The values in the following table are gap between filled and empty levels and substitution energy for 6 point defects in crystals that contain boron, all computed with HSE06 in VASP.

| crystal | crystal structure | defect | gap between filled and empty levels (eV) | substitution energy (eV) |
|---|---|---|---|---|
| BN | zinc blende | In-doped, cell of 54 atoms | 5.3 | 10.739 |
| KZn2BBr2O3 | R32 | Cd-doped, cell of 63 atoms | 5.1 | 0.879 |
| BaGeB2O6 | R-3 | S-doped, cell of 40 atoms | 5.0 | 4.095 |
| Mg3BN3 | P6_3/mmc | P-doped, cell of 56 atoms | 1.7 | 2.432 |
| SiB3 | Imma | Sn-doped, cell of 32 atoms | 1.7 | 1.104 |
| B | R-3m | Fe-doped, cell of 48 atoms | 1.2 | 4.177 |

There is no clear link between gap between filled and empty levels and substitution energy in this set. The gap between filled and empty levels is largest for In-doped BN, with 5.3 eV, and smallest for Fe-doped B, with 1.2 eV. Here the defects carry no charge, and the energies assume that atoms are exchanged with the pure elements.